**Calculated shear modulus, longitudinal speed of sound, elastic constant C13 and minimum optical phonon frequency of crystals of three elements**

The calculations used PET-MAD-S 1.6 as implemented in UPET. They were carried out for 8 crystals of three elements. The table gives the resulting shear modulus, longitudinal speed of sound, elastic constant C13 and minimum optical phonon frequency.

| crystal | shear modulus (GPa) | longitudinal speed of sound (km/s) | C13 (GPa) | min. optical phonon at Γ (cm⁻¹) |
|---|---|---|---|---|
| K2Na3I5 (I4/mmm) | 8.8 | 2.80 | 5.8 | 23.92 |
| Al5RhW2 (P4/mmm) | 79.7 | 5.67 | 95.8 | 58.96 |
| Ga2TeS (R-3m) | 22.3 | 3.90 | 39.8 | 14.95 |
| Zr5SiN8 (R-3m) | 85.0 | 7.60 | 124.1 | -133.85 |
| Al2GaAs3 (P3m1) | 40.0 | 5.35 | 32.5 | 63.05 |
| CaAg2S2 (P-3m1) | 21.7 | 4.21 | 45.3 | 71.89 |
| Mg5TeS4 (R3m) | 19.4 | 5.54 | 34.1 | 39.57 |
| HgCdTe2 (P3m1) | 13.8 | 2.93 | 24.6 | 26.07 |

In most pairs of crystals, the one with the higher shear modulus also has the higher longitudinal speed of sound. Compare Ga2TeS with Mg5TeS4. Ga2TeS has the higher shear modulus of the two, 22.3 GPa against 19.4 GPa. Its longitudinal speed of sound is still lower, 3.90 km/s against 5.54 km/s. This pair is an exception. Zr5SiN8 has the highest shear modulus of the table, 85.0 GPa. K2Na3I5 has the lowest, 8.8 GPa.

In the table, a minus sign marks a frequency as imaginary. Any imaginary frequency means the structure is not stable as given.